Computed change in volume per atom, substitution energy and distance to the site's neighbours across bromine-doped crystals that contain oxygen

The following values of change in volume per atom, substitution energy and distance to the site's neighbours were calculated for 8 bromine-doped crystals that contain oxygen with PBEsol, using the unnamed plane-wave code.

```
crystal	crystal structure	defect	change in volume (%)	substitution energy (eV)	mean distance to neighbours (Å)
BeO	P4_2/mnm	Br-doped, cell of 64 atoms	4.58	10.927	2.1309
LiNbO2	P6_3/mmc	Br-doped, cell of 32 atoms	31.74	5.983	2.9763
La2O3	P-3m1	Br-doped, cell of 45 atoms	3.83	5.963	2.8107
SrTiO3	cubic perovskite	Br-doped, cell of 40 atoms	4.66	5.662	2.3155
CaO	rock salt	Br-doped, cell of 32 atoms	4.63	5.618	2.6419
GeNi2O4	spinel	Br-doped, cell of 28 atoms	5.39	3.953	2.3476
PbO2	P4_2/mnm	Br-doped, cell of 24 atoms	6.16	1.296	2.6835
Sr2CrClO4	Pbcm	Br-doped, cell of 32 atoms	0.05	0.395	3.4714
```

The change in volume per atom varies without clear dependence on the substitution energy in this table.